This table records the calculated distance to the site's neighbours and change in volume per atom for 13 point defects in crystals that contain sulfur. All calculations were done with MACE-MPA-0+D3(BJ) in MACE 0.3.16.

| crystal | crystal structure | defect | mean distance to neighbours (Å) | change in volume (%) |
|---|---|---|---|---|
| WS2 | P6_3/mmc | 25% N, +3% biaxial strain in the (0001) plane | 2.0684 | −1.765 |
| ZnPS3 | C2/m | Se-doped, cell of 30 atoms | 2.1847 | 2.664 |
| Sb2SeSI2 | Pmn2_1 | Si-doped, cell of 24 atoms | 2.3013 | −0.990 |
| GaInS2 | P6_3mc | 25% Si, +1.5% biaxial strain in the (0001) plane | 2.3881 | −1.162 |
| Cu2ZnSnS4 | Pmn2_1 | As-doped, cell of 32 atoms | 2.3996 | 0.692 |
| WMo3S8 | Pmm2 | Sc-doped, cell of 24 atoms | 2.4787 | 1.644 |
| Zn4SeS3 | P-43m | In-doped, cell of 32 atoms | 2.5090 | 1.040 |
| GaS | P6_3/mmc | 6.25% Cd | 2.5176 | 1.245 |
| W2SeS3 | P-6m2 | 16.7% Cl | 2.5244 | 0.001 |
| HfS2 | CdI2 type | Sc-doped, +3% biaxial strain in the (0001) plane, cell of 27 atoms | 2.5925 | −1.144 |
| WMoS4 | P-6m2 | 25% As, −3% biaxial strain in the (0001) plane | 2.5935 | −0.045 |
| ZrHfTi2S8 | P2/m | 12.5% As | 2.6817 | −0.976 |
| WMoTeS3 | P3m1 | Sb-doped, −1.5% biaxial strain in the (0001) plane, cell of 24 atoms | 2.8063 | 1.857 |

Of the crystals in the table, Sb-doped WMoTeS3 had the largest distance to the site's neighbours, at 2.8063 Å, and WS2 with 25% N the smallest distance to the site's neighbours, at 2.0684 Å. Comparing the distance to the site's neighbours with the change in volume per atom gave no clear pattern for the crystals in the table. A nearly equal distance to the site's neighbours did not mean a similar change in volume per atom: GaInS2 with 25% Si (2.3881 Å) and As-doped Cu2ZnSnS4 (2.3996 Å) gave a change in volume per atom of −1.162 % and 0.692 %, respectively.